For 11 crystals that contain lithium we calculated the mean nearest-neighbour distance and density with MACE-MPA-0 in MACE, and the table collects those values. The mean atomic mass is set by the formula alone, and the calculations don't enter into it.

```
crystal	mean atomic mass (u)	mean nearest-neighbour distance (Å)	density (g/cm³)
LiMg2P2 (I4/mmm)	23	2.616	2.054
LiTaO3 (C2/m)	47	2.006	6.248
Li5TaSe5 (C2/m)	56	2.575	4.319
Li8TiO6 (P6_3cm)	13	1.927	2.222
LiTaAlP3 (Ama2)	51	2.374	4.210
NaLiB2O4 (C2)	14	1.664	2.924
LiBiSe2 (R-3m)	93	2.880	6.320
LiMnPd2 (Heusler)	69	2.652	7.939
Li2TaNbO6 (Pmm2)	38	1.945	4.902
LiInO2 (I4_1/amd)	38	2.197	5.623
Li2Si2O5 (I4_1/a)	17	1.684	1.797
```

For density, the two ends are LiMnPd2 at 7.939 g/cm³ and Li2Si2O5 at 1.797 g/cm³. Now compare density with mean atomic mass: crystals with a higher density mostly have a higher mean atomic mass too. If you compare LiInO2 with LiTaAlP3, it goes against the trend. LiInO2 has the higher density (5.623 g/cm³ against 4.210 g/cm³), and still its mean atomic mass (38 u) is lower than that of LiTaAlP3 (51 u). So LiTaAlP3 has heavier atoms than LiInO2 and is still less dense. Density is the mean atomic mass divided by the volume per atom, and the volume per atom of LiTaAlP3, 20.23 Å³, is well above the 11.35 Å³ of LiInO2. That explains it. Another case of the same kind is LiTaO3 next to Li5TaSe5. Here LiTaO3 sits at 6.248 g/cm³ in density and Li5TaSe5 at 4.319 g/cm³, so LiTaO3 is the one whose density is higher. Even so, LiTaO3 has a mean atomic mass of 47 u, which is lower than the 56 u of Li5TaSe5. Although the atoms of Li5TaSe5 are heavier, it is the less dense of the two. The reason is that they take up more room: 21.34 Å³ per atom against 12.54 Å³ for LiTaO3, and density is mean atomic mass divided by volume per atom. If you look at LiTaO3 and LiBiSe2, the density is close, 6.248 g/cm³ versus 6.320 g/cm³, but the mean atomic mass is 47 u versus 93 u, which is a clear difference.